For 9 point defects in crystals that contain aluminium, the change in volume per atom, maximum gap near the Fermi level and maximum atomic spin moment were calculated in the unnamed code at the r2SCAN level and are listed in the table.

```
crystal    crystal structure                      defect  change in volume (%)  max. gap near the Fermi level (eV)  max. spin moment of an atom (μB)
AlCuHg2S4                I-4  Au-doped, cell of 40 atoms                  -0.7                                 0.4                             0.161
AlGa3O6                   R3                    16.7% Ge                   2.6                                 2.7                             0.198
BaAl2O4               P6_322                      25% Pb                   8.4                                 2.4                             0.218
YAlO3                   Pnma  Pb-doped, cell of 40 atoms                   6.4                                 2.6                             0.220
Al2O3                   C2/m  Cd-doped, cell of 40 atoms                   3.2                                 4.9                             0.326
NbAlO4                  Pbcn   N-doped, cell of 48 atoms                   0.5                                 1.7                             0.613
LaAlO3                  R-3c                    7.14% Ni                   0.3                                 1.9                             0.970
AlCuO2              P6_3/mmc  Fe-doped, cell of 32 atoms                   0.2                                 0.5                             2.796
AlN                 wurtzite  Mn-doped, cell of 72 atoms                   0.4                                 1.9                             3.297
```

There is a general tendency for the maximum gap near the Fermi level to be larger in crystals where the change in volume per atom is larger. BaAl2O4 with 25% Pb goes against this tendency. Its change in volume per atom is larger than that of AlGa3O6 with 16.7% Ge (8.4 % against 2.6 %), yet its maximum gap near the Fermi level is smaller (2.4 eV against 2.7 eV). At the two ends of the maximum gap near the Fermi level range are Cd-doped Al2O3, with 4.9 eV, and Au-doped AlCuHg2S4, with 0.4 eV.